The following table holds 7 films that contain sulfur. For each of them the electron affinity, band gap and ionisation energy were calculated with PBE+D3(BJ), and the program used was SIESTA. The atomic positions and cell shapes come from an earlier relaxation with PBEsol.

```
crystal	crystal structure	film	electron affinity (eV)	band gap (eV)	ionisation energy (eV)
MgZn3S4(100)	Pmn2_1	3.8 Å	2.509	3.7	6.221
ZnGa2S4(101)	I-42m	4.6 Å	3.979	2.1	6.098
MgZnSeS(11-20)	R3m	10.0 Å	3.298	2.6	5.885
Be2CdHgS4(11-20)	P3m1	5.6 Å	3.544	2.3	5.798
Mg3TeSeS(100)	Imm2	6.4 Å	3.085	2.2	5.321
La2S2O(010)	Pnma	6.1 Å	2.642	2.0	4.673
BaSeS3(001)	P2_1/m	13.6 Å	3.611	1.0	4.632
```

There is a tendency for the ionisation energy and the band gap to rise together: crystals with a higher ionisation energy usually have a larger band gap. ZnGa2S4(101) and Be2CdHgS4(11-20) go against this. Although ZnGa2S4(101) has the higher ionisation energy of the two (6.098 eV and 5.798 eV), its band gap of 2.1 eV is smaller than the 2.3 eV of Be2CdHgS4(11-20).